The table lists the gap between filled and empty levels, outward shift of the neighbours and maximum shift of a host atom of 11 point defects in crystals that contain selenium, calculated with LDA in CP2K 2026.2.

\begin{tabular}{lrrrrr}
\hline
crystal & crystal structure & defect & gap between filled and empty levels (eV) & mean outward shift of neighbours (Å) & max. shift of a host atom (Å) \\
\hline
Zn3SeS2 & P3m1 & Se vacancy (site 1 of 2), cell of 35 atoms & 1.36 & -0.4 & 0.54 \\
Mo4Se7S & Pm & S-on-Se antisite (site 4 of 7), cell of 24 atoms & 0.74 & 0.0 & 0.03 \\
Sb2TeSeS & R3m & Te-on-S antisite, cell of 35 atoms & 0.31 & 0.1 & 0.15 \\
Pb2TeSe & R-3m & Se vacancy, cell of 27 atoms & 0.22 & -0.1 & 0.11 \\
ZrSe2 & CdI2 type & Se-on-Zr antisite, cell of 27 atoms & 0.17 & 0.0 & 0.06 \\
Bi4Se3 & R-3m & Se vacancy (3-fold site), cell of 27 atoms & 0.13 & -0.1 & 0.13 \\
ZnHgTeSe & R3m & Te-on-Zn antisite, cell of 28 atoms & 0.10 & 0.2 & 0.70 \\
MoTeSe & P-6m2 & Te-on-Mo antisite (next to 6 Se), cell of 24 atoms & 0.07 & 0.2 & 0.18 \\
CdPbTeSe & R3m & Se-on-Te antisite, +3\% biaxial strain in the (0001) plane, cell of 28 atoms & 0.04 & -0.1 & 0.20 \\
Sn3Se2S & P-3m1 & Sn-on-S antisite, cell of 24 atoms & 0.00 & 0.0 & 0.10 \\
GeSn2Te2Se & P3m1 & Sn vacancy (next to 6 Te), cell of 23 atoms & 0.00 & -0.1 & 0.35 \\
\hline
\end{tabular}

The maximum shift of a host atom spans from 0.03 Å for the S-on-Se antisite in Mo4Se7S to 0.70 Å for the Te-on-Zn antisite in ZnHgTeSe. The maximum shift of a host atom varies without a discernible dependence on the gap between filled and empty levels.